### Table: mean nearest-neighbour distance and density of crystals of space group Cmc2_1

Using UPET at the PET-OMat-S level, we calculated the mean nearest-neighbour distance and density of 14 crystals of space group Cmc2_1. The values are listed below.

```
crystal      mean nearest-neighbour distance (Å)  density (g/cm³)
AlB2N3                                    1.6153             3.42
Al2O3                                     1.7382             2.50
LiGe2N3                                   1.8803             4.72
MgZn2O3                                   1.9955             4.55
MgZnCdO3                                  2.0331             5.07
BaNiF4                                    2.1199             4.91
NbVN2                                     2.1369             7.18
CoPt3Si4                                  2.3576            10.88
Al3AsP2                                   2.3990             2.78
Pd3PtSi2Ge2                               2.4803             9.33
K2S3                                      2.5341             2.04
Rb2S3                                     2.5855             2.76
Cs2S3                                     2.6383             3.25
BaCa2Sb2                                  3.2318             4.13
```

No clear trend links the density to the mean nearest-neighbour distance in these results. The mean nearest-neighbour distance increases steadily along the series K2S3 2.5341 Å, Rb2S3 2.5855 Å, Cs2S3 2.6383 Å, in which a single element is replaced by the next one down its group.